# Table of basal-plane product of resistivity and mean free path, phonon-limited resistivity at 300 K and volume per atom for crystals of space group R-3m

This table covers 10 crystals of space group R-3m. For each crystal it gives the basal-plane product of resistivity and mean free path, phonon-limited resistivity at 300 K and volume per atom. The values come from calculations with r2SCAN, run in the unnamed code.

\begin{tabular}{lrrr}
\hline
crystal & basal-plane product of resistivity and mean free path (×10⁻¹⁶ Ω m²) & resistivity from phonons at 300 K (μΩ cm) & volume per atom (Å³) \\
\hline
Ta2Al3Pt & 16.696 & 18.51 & 15.441 \\
ScTiN2 & 9.671 & 15.15 & 10.297 \\
Ti3Mo2 & 11.052 & 55.68 & 16.195 \\
TiNiSi4 & 24.249 & 29.76 & 14.609 \\
ScZrN2 & 10.328 & 13.35 & 11.708 \\
ZrNiSi4 & 34.128 & 26.43 & 15.617 \\
ScHfN2 & 10.531 & 10.87 & 11.467 \\
Sc2GeS & 31.060 & 25.98 & 19.476 \\
TiNbC2 & 9.856 & 19.25 & 10.707 \\
HfTaC2 & 10.433 & 16.74 & 11.724 \\
\hline
\end{tabular}

Where the volume per atom is larger, the phonon-limited resistivity at 300 K is usually higher too. Compare ScZrN2 with TiNbC2. The volume per atom is larger for ScZrN2 (11.708 Å³ against 10.707 Å³). The phonon-limited resistivity at 300 K is lower for ScZrN2 (13.35 μΩ cm against 19.25 μΩ cm). This runs against the tendency. The mean phonon-limited resistivity at 300 K is 13.12 μΩ cm for the 3 crystals that contain nitrogen. It is 27.48 μΩ cm for all other crystals. In the series ScTiN2 15.15 μΩ cm, ScZrN2 13.35 μΩ cm, ScHfN2 10.87 μΩ cm, one element is replaced by the next one down its group. The phonon-limited resistivity at 300 K decreases with each step.